The distance to the site's neighbours and gap between filled and empty levels shown here for 8 selenium-doped crystals come from PBEsol calculations run in Quantum ESPRESSO 7.5.

<table>
<tr><th>crystal</th><th>crystal structure</th><th>defect</th><th>mean distance to neighbours (Å)</th><th>gap between filled and empty levels (eV)</th></tr>
<tr><td>Sc2Ge2O7</td><td>C2/m</td><td>Se-doped, cell of 33 atoms</td><td>2.24</td><td>3.00</td></tr>
<tr><td>AlAgO2</td><td>P6_3/mmc</td><td>Se-doped, cell of 32 atoms</td><td>2.36</td><td>1.22</td></tr>
<tr><td>Si3N4</td><td>P31c</td><td>Se-doped, cell of 28 atoms</td><td>2.32</td><td>0.42</td></tr>
<tr><td>Cu2ZnSnS4</td><td>I-4</td><td>Se-doped, cell of 40 atoms</td><td>2.47</td><td>0.37</td></tr>
<tr><td>RbCl</td><td>Cmmm</td><td>Se-doped, −1.2% biaxial strain in the (110) plane, cell of 32 atoms</td><td>3.42</td><td>0.31</td></tr>
<tr><td>LiCl</td><td>Immm</td><td>Se-doped, +1.6% biaxial strain in the (110) plane, cell of 32 atoms</td><td>2.65</td><td>0.19</td></tr>
<tr><td>InAs</td><td>zinc blende</td><td>Se-doped, cell of 32 atoms</td><td>2.66</td><td>0.00</td></tr>
<tr><td>HgS</td><td>zinc blende</td><td>Se-doped, cell of 32 atoms</td><td>2.64</td><td>0.00</td></tr>
</table>

As a rule, a larger gap between filled and empty levels goes with a smaller distance to the site's neighbours in this table, though not in every case. One exception is Se-doped RbCl: its gap between filled and empty levels is larger than that of Se-doped HgS (0.31 eV against 0.00 eV), yet its distance to the site's neighbours is larger (3.42 Å against 2.64 Å).